A table of films with (110) faces with their mean nearest-neighbour distance and minimum direct gap

In this exercise we look at 11 films with (110) faces. For each one, the mean nearest-neighbour distance and minimum direct gap were calculated with PBE, using GPAW 26.7.0.

```
crystal,crystal structure,film,mean nearest-neighbour distance (Å),minimum direct gap (eV)
GeSe2(110),I-42d,8.6 Å,2.3181,1.515
LiI(110),rock salt,10.6 Å,2.8622,3.597
BP(110),zinc blende,11.3 Å,1.9401,1.106
RbKCl2(110),–,"9 Å, Rb at the surface",3.1545,4.277
BAs(110),zinc blende,8.5 Å,2.0474,1.305
Al3PN2(110),Cmc2_1,5.0 Å,1.9377,2.045
MgTe(110),zinc blende,20.7 Å,2.7883,2.433
BaTe(110),rock salt,5.0 Å,3.3240,2.459
Na2S(110),antifluorite,11.6 Å,2.7888,2.310
RuOsAs4(110),P2/m,5.3 Å,2.4291,0.479
CaSe(110),rock salt,10.5 Å,2.9095,1.720
```

The largest minimum direct gap in the table belongs to RbKCl2(110) (4.277 eV). The smallest belongs to RuOsAs4(110) (0.479 eV). Now compare mean nearest-neighbour distance with minimum direct gap. On the whole, the crystals with a larger mean nearest-neighbour distance are also the ones whose minimum direct gap is larger.

A departure from this is found for RuOsAs4(110) and Al3PN2(110). Although the mean nearest-neighbour distance of RuOsAs4(110) is larger (2.4291 Å versus 1.9377 Å), its minimum direct gap is smaller (0.479 eV versus 2.045 eV). LiI(110) and CaSe(110) have almost equal mean nearest-neighbour distance, 2.8622 Å and 2.9095 Å. Their minimum direct gap, however, is quite different, 3.597 eV for LiI(110) and 1.720 eV for CaSe(110).